The following table contains calculated density and mean nearest-neighbour distance for 9 crystals of space group I4mm. All calculations used PBEsol and were run in VASP 6.6.1.

| crystal | density (g/cm³) | mean nearest-neighbour distance (Å) |
|---|---|---|
| BaPCl | 3.727 | 2.5458 |
| Ca4BiSbO | 4.726 | 2.6860 |
| Ba4BiPS | 4.896 | 3.0686 |
| YAlInN3 | 6.266 | 2.0904 |
| CdSnPb3S5 | 6.909 | 2.7304 |
| ZrHf3Si4S4 | 7.376 | 2.5730 |
| InAgSn | 8.483 | 2.9947 |
| Hf2NbC2N | 11.719 | 2.2444 |
| CoIrRu | 15.495 | 2.5583 |

The values of mean nearest-neighbour distance span the interval between 2.0904 Å, for YAlInN3, and 3.0686 Å, for Ba4BiPS. We find no consistent trend linking the mean nearest-neighbour distance to the density among the entries listed.